### Crystals of space group P4mm and their Debye temperature, longitudinal speed of sound and shear modulus

We calculated the Debye temperature, longitudinal speed of sound and shear modulus of 18 crystals of space group P4mm with PET-OMat-S in UPET 0.3.1. The results are collected in the table below.

| crystal | elastic Debye temperature (K) | longitudinal speed of sound (km/s) | shear modulus (GPa) |
|---|---|---|---|
| FeNi3Pt4 | 322 | 4.1 | 84 |
| Fe2PdPt | 238 | 4.2 | 36 |
| Fe2Co3Pt3 | 352 | 4.4 | 89 |
| Pd2SiGe | 292 | 4.7 | 40 |
| Fe2Co3Pd3 | 381 | 4.8 | 71 |
| KTaSO2 | 346 | 4.9 | 39 |
| AlNiCuW | 396 | 5.3 | 83 |
| ScMnCoMo | 409 | 5.5 | 66 |
| Fe2Co3Ni3 | 468 | 5.7 | 86 |
| HfCrW2N2 | 460 | 5.8 | 145 |
| Ta2CrWN2 | 483 | 6.0 | 161 |
| TiVMnNi | 410 | 6.1 | 57 |
| TiAlCoNi | 435 | 6.1 | 58 |
| NbAlCoNi | 469 | 6.2 | 83 |
| Ta3Cr3N4 | 519 | 6.3 | 139 |
| Ti5Al10Mo | 548 | 7.2 | 69 |
| Nb2CrMoN2 | 585 | 7.4 | 136 |
| NbCr2MoN2 | 618 | 7.7 | 138 |

Of all crystals in the table, NbCr2MoN2 has the highest Debye temperature and Fe2PdPt the lowest. The table shows a tendency for the longitudinal speed of sound to increase with the Debye temperature. Some crystals do not fit this tendency. Fe2Co3Ni3 and TiVMnNi do not follow this tendency. Fe2Co3Ni3 has the higher Debye temperature (468 K against 410 K), but its longitudinal speed of sound is lower (5.7 km/s against 6.1 km/s). The series Fe2Co3Ni3 468 K, Fe2Co3Pd3 381 K, Fe2Co3Pt3 352 K differs in one element only, which moves down a group of the periodic table. Along the series the Debye temperature decreases at every step. The mean Debye temperature is 557 K for the 3 crystals that contain niobium and 404 K for the crystals that do not. Keep in mind that a calculated crystal is not necessarily one that can be made. Some of the crystals here exist only on paper.